For 8 single layers, the table shows the band gap and electron affinity. These were obtained from PBEsol calculations in GPAW 26.7.0.

| crystal | band gap (eV) | electron affinity (eV) |
|---|---|---|
| Hf2SnSe6 | 0.4 | 5.355 |
| InGeBiSe4 | 0.7 | 4.879 |
| InBr3 | 3.0 | 4.227 |
| NbReSe4 | 1.3 | 4.083 |
| Al4Ga2Se5S | 2.1 | 3.882 |
| Si3C5 | 1.4 | 3.547 |
| AlP | 2.3 | 3.138 |
| MgBr2 | 4.8 | 2.517 |

The table shows an inverse link. A larger band gap mostly comes with a smaller electron affinity. Compare InBr3 with Si3C5. The band gap is larger for InBr3 (3.0 eV) than for Si3C5 (1.4 eV). Still, the electron affinity of InBr3 is larger, at 4.227 eV against 3.547 eV.

Among the crystals, 4 contain selenium. Their mean band gap is 1.1 eV, against 2.9 eV for the rest. The band gap of MgBr2 is 4.8 eV, the largest in the table. The band gap of Hf2SnSe6 is 0.4 eV, the smallest.